# Crystals of space group I4/mcm: calculated minimum optical phonon frequency, elastic constant C11 and Grüneisen parameter

Using UPET at the PET-OMAD-S level, I obtained the minimum optical phonon frequency, elastic constant C11 and Grüneisen parameter for 16 crystals of space group I4/mcm, as tabulated below.

\begin{tabular}{lrrr}
\hline
crystal & min. optical phonon at Γ (cm⁻¹) & C11 (GPa) & Grüneisen parameter at 300 K \\
\hline
Zr2Fe & 95.9 & 172 & 1.16 \\
Al2Cu & 133.2 & 151 & 2.09 \\
InTlTe2 & 22.2 & 34 & 1.59 \\
KInTe2 & 46.0 & 30 & 0.91 \\
Hf2Si & 98.5 & 218 & 1.76 \\
Ta2Si & 97.1 & 293 & 1.90 \\
CsInSe2 & 47.7 & 35 & 1.23 \\
KHF2 & 85.1 & 51 & 1.66 \\
Ni2B & 150.6 & 410 & 1.99 \\
KInSe2 & 62.3 & 37 & 1.54 \\
Ti2Fe & 130.5 & 178 & 1.47 \\
KAuF4 & 51.0 & 30 & 0.93 \\
Hf2Ge & 80.9 & 203 & 1.87 \\
Mn2B & 242.7 & 515 & 1.88 \\
Ta2Co & 96.1 & 311 & 1.87 \\
Ta2Be & 89.2 & 282 & 1.63 \\
\hline
\end{tabular}

A higher elastic constant C11 mostly goes along with a larger Grüneisen parameter in this set. Compare Ta2Be and Al2Cu. The elastic constant C11 of Ta2Be is higher (282 GPa against 151 GPa), but its Grüneisen parameter is smaller (1.63 against 2.09), contrary to the tendency. Among the crystals, 4 contain potassium. Their mean Grüneisen parameter is 1.26, compared with 1.70 for the others. Al2Cu shows the largest Grüneisen parameter in the table, 2.09, while KInTe2 shows the smallest, 0.91.